Crystals of space group P4_2/mnm that contain tantalum: band gaps

Below you'll find band gaps of 6 crystals of space group P4_2/mnm that contain tantalum, as calculated with PBE in CP2K. All calculations start from structures already relaxed with PBEsol. The column for mean atomic mass doesn't depend on the calculations at all, only on the formula.

| crystal | mean atomic mass (u) | band gap (eV) |
|---|---|---|
| MgTa2O6 | 53.6 | 2.96 |
| Ta2CdO6 | 63.4 | 2.86 |
| CaTa2O6 | 55.3 | 2.72 |
| Ta2MnO6 | 57.0 | 1.04 |
| Ta | 180.9 | 0.00 |
| Ta2Al | 129.6 | 0.00 |

There is a tendency for mean atomic mass and band gap to move in opposite directions: where the mean atomic mass is higher, the band gap is usually smaller. Compare Ta2CdO6 with CaTa2O6: Ta2CdO6 has the higher mean atomic mass, 63.4 u against 55.3 u, while its band gap of 2.86 eV is larger than the 2.72 eV of CaTa2O6.